Crystals that contain barium, density of states near the Fermi level, density and mean nearest-neighbour distance

Table of density of states near the Fermi level, density and mean nearest-neighbour distance for 17 crystals that contain barium. The calculations were done in SIESTA with WC.

```
crystal                    DOS within 0.2 eV of the Fermi level (states/eV per atom)  density (g/cm³)  mean nearest-neighbour distance (Å)
BaNb2PbO6 (P4/mmm)                                                             0.295             7.72                               2.2011
BaRh2As2 (I4/mmm)                                                              0.682             7.81                               2.6479
BaFeO3 (cubic perovskite)                                                      0.215             6.71                               2.1161
Ba2PdO3 (Immm)                                                                 0.158             6.91                               2.2453
BaCaCu2O4 (Amm2)                                                               0.183             5.29                               2.0442
BaNaSi4 (P2/m)                                                                 0.350             3.20                               2.6340
BaCrTeS (Pmm2)                                                                 0.313             5.21                               2.6708
BaMoO3 (cubic perovskite)                                                      0.374             7.16                               2.1794
Ba2LiRuO6 (Fm-3m)                                                              0.542             6.17                               2.1067
BaNiTeS (Pmm2)                                                                 0.631             6.01                               2.6139
BaTaO3 (cubic perovskite)                                                      0.228             8.97                               2.2074
BaNiS2 (P4/nmm)                                                                0.479             5.18                               2.4905
BaSrSi4 (P2/m)                                                                 0.256             3.90                               2.6717
BaNbO3 (cubic perovskite)                                                      0.245             6.78                               2.2119
Ba2NbBiO6 (P4/mmm)                                                             0.115             7.10                               2.2518
BaNa6As (R-3m)                                                                 0.452             2.17                               3.1516
BaAu2SnO4 (P-3m1)                                                              0.687             7.91                               2.0847
```

Mean nearest-neighbour distance and density of states near the Fermi level look unrelated in this set, at least as far as we can tell from the table. A close match in mean nearest-neighbour distance doesn't mean a close density of states near the Fermi level. Compare BaRh2As2 (2.6479 Å, 0.682 states/eV per atom) with BaSrSi4 (2.6717 Å, 0.256 states/eV per atom).

If we group the 3 crystals that contain niobium on their own, their density of states near the Fermi level averages 0.218 states/eV per atom. The others average 0.396 states/eV per atom. Of all crystals in the table, BaAu2SnO4 has the highest density of states near the Fermi level (0.687 states/eV per atom) and Ba2NbBiO6 the lowest density of states near the Fermi level (0.115 states/eV per atom).